**Rhenium-doped crystals that contain oxygen: substitution energy and maximum gap near the Fermi level**

The table below lists the substitution energy and maximum gap near the Fermi level of 9 rhenium-doped crystals that contain oxygen, all calculated with PBEsol in the unnamed plane-wave code.

```
crystal	crystal structure	defect	substitution energy (eV)	max. gap near the Fermi level (eV)
MgMn2O8	–	Re-doped, sheet, cell of 33 atoms	-2.2	2.0
NiO	R-3m	Re-doped, cell of 28 atoms	2.5	0.4
PbTiO3	P4mm	Re-doped, cell of 40 atoms	4.1	0.7
LaNbO4	I4_1/a	Re-doped, cell of 48 atoms	5.7	2.6
TaInO4	P2/c	Re-doped, cell of 24 atoms	5.7	2.3
ScTaO4	P2/c	Re-doped, cell of 24 atoms	5.8	2.2
SiO2	P4_2/mnm	Re-doped, cell of 48 atoms	6.5	2.1
MgO	rock salt	Re-doped, cell of 54 atoms	7.7	3.3
ZrO2	P4_2/nmc	Re-doped, cell of 48 atoms	8.3	2.4
```

As a rule, though with exceptions, the substitution energy is higher where the maximum gap near the Fermi level is larger. Compare Re-doped LaNbO4 and Re-doped SiO2: Re-doped LaNbO4 has a maximum gap near the Fermi level of 2.6 eV and Re-doped SiO2 one of 2.1 eV, so Re-doped LaNbO4 has the larger maximum gap near the Fermi level. Its substitution energy is lower, though: 5.7 eV for Re-doped LaNbO4, 6.5 eV for Re-doped SiO2. The largest maximum gap near the Fermi level belongs to Re-doped MgO (3.3 eV), the smallest to Re-doped NiO (0.4 eV). For the defect energies, atoms are exchanged with the pure elements, and the defects carry no charge.